Films with (100) faces: work function, surface energy and density of states near the Fermi level

Here we collect the work function, surface energy and density of states near the Fermi level of 12 films with (100) faces. The values come from calculations with PBEsol, run in VASP.

```
crystal         crystal structure    film  work function (eV)  surface energy (J/m²)  DOS within 0.2 eV of the Fermi level (states/eV per atom)
TiSe(100)                    Pnma   9.6 Å                4.72                  1.398                                                        0.8
Al3Ni2Ru(100)                Cmmm   4.0 Å                4.76                  2.205                                                        0.7
Fe2Ni3(100)                  C2/m   7.1 Å                4.41                  2.725                                                        1.1
WMoSi4(100)                  C2/m  11.7 Å                4.50                  2.728                                                        0.4
Ba3Al2Si2(100)               Immm   4.3 Å                2.50                  0.748                                                        1.1
GaNi2As(100)               Pmn2_1   6.9 Å                4.74                  1.509                                                        0.5
TiMoC(100)                  I-4m2   8.5 Å                4.09                  2.394                                                        0.8
InHg2(100)                 I4/mmm   9.2 Å                4.22                  0.434                                                        0.4
ZrTi4N5(100)                 C2/m  13.1 Å                3.82                  2.847                                                        0.4
IrRu(100)                    C2/m  13.2 Å                5.38                  2.767                                                        1.1
MgNi2P(100)                  Pnma   9.6 Å                3.52                  1.638                                                        0.4
Al3InAs4(100)              I4/mmm   8.1 Å                4.72                  0.530                                                        0.5
```

In this set, the density of states near the Fermi level does not follow the work function in any clear way. TiSe(100) and GaNi2As(100) have nearly the same work function, 4.72 eV and 4.74 eV. Their density of states near the Fermi level differs clearly: 0.8 states/eV per atom against 0.5 states/eV per atom. The smallest work function belongs to Ba3Al2Si2(100) (2.50 eV). The largest belongs to IrRu(100) (5.38 eV).